### Results for crystals that contain silicon: longitudinal speed of sound and Poisson's ratio

For 6 crystals that contain silicon, the longitudinal speed of sound and Poisson's ratio were calculated with rSCAN, using VASP. The results are collected in the following table.

```
crystal,longitudinal speed of sound (km/s),Poisson's ratio
SiC (zinc blende),12.454,0.15
Si4GeSn (I-4m2),6.481,0.22
SiGe (zinc blende),6.603,0.20
HfPtSi (half-Heusler),4.791,0.32
Si2Ge (I4_1/amd),7.211,0.20
HfSiC2 (P3m1),6.050,0.32
```

The values of the longitudinal speed of sound spanned the range between HfPtSi, with 4.791 km/s, and SiC, with 12.454 km/s. The longitudinal speed of sound and the Poisson's ratio largely ran against each other: a higher longitudinal speed of sound usually came with a lower Poisson's ratio.